## Results for crystals that contain zirconium: elastic constant C11 and formation energy

The table lists the elastic constant C11 and formation energy of 6 crystals that contain zirconium, calculated with PET-OMat-S in UPET.

| crystal | structure | C11 (GPa) | formation energy (eV/atom) |
|---|---|---|---|
| YZrCu2Ru2 | P3m1 | 176.87 | −0.25 |
| CaZrCo10 | P6/mmm | 163.94 | −0.01 |
| BaZrAl6 | P4/mmm | 108.07 | −0.12 |
| ZrB2 | P6/mmm | 529.45 | −0.99 |
| Zr3N2 | R3m | 302.42 | −1.43 |
| ZrW3N4 | P3m1 | 268.62 | −0.33 |

Of all entries, the elastic constant C11 of ZrB2 was highest (529.45 GPa), and that of BaZrAl6 was lowest (108.07 GPa). As a tendency, the elastic constant C11 was lower for crystals with a higher formation energy. CaZrCo10 was an exception when compared with BaZrAl6. Its formation energy was higher, −0.01 eV/atom against −0.12 eV/atom, and yet its elastic constant C11 was higher, 163.94 GPa against 108.07 GPa.